The table below lists the effective electron mass, formation energy, minimum direct gap and density of 9 crystals of space group P-3m1, calculated with LDA in VASP.

```
crystal	electron mass (mₑ)	formation energy (eV/atom)	minimum direct gap (eV)	density (g/cm³)
Lu2GaInO6	0.2	-2.8025	1.58	8.1
Y2InN3	0.3	-1.4117	0.76	6.9
Al2InN3	0.4	-0.9687	2.24	6.1
LaLu2YO6	0.4	-3.8534	3.15	7.6
SnSiO4	0.5	-2.1270	1.88	2.7
BaCa2Sb2	0.5	-1.0853	1.32	4.2
LaSc2BiO6	0.5	-3.2298	2.13	6.2
Na3LiS4	0.6	-0.9378	1.23	2.2
LaLuSc2O6	0.9	-3.8418	2.98	6.1
```

Na3LiS4 has the highest formation energy, -0.9378 eV/atom, and LaLu2YO6 the lowest, -3.8534 eV/atom. There is a clear tendency in the table. Crystals whose minimum direct gap is larger usually have a formation energy that is lower. An exception is Al2InN3: its minimum direct gap is larger than that of Lu2GaInO6 (2.24 eV against 1.58 eV), yet its formation energy is higher (-0.9687 eV/atom against -2.8025 eV/atom).

Keep in mind that such calculations cannot show whether every one of these crystals can be made, and some are known only on paper.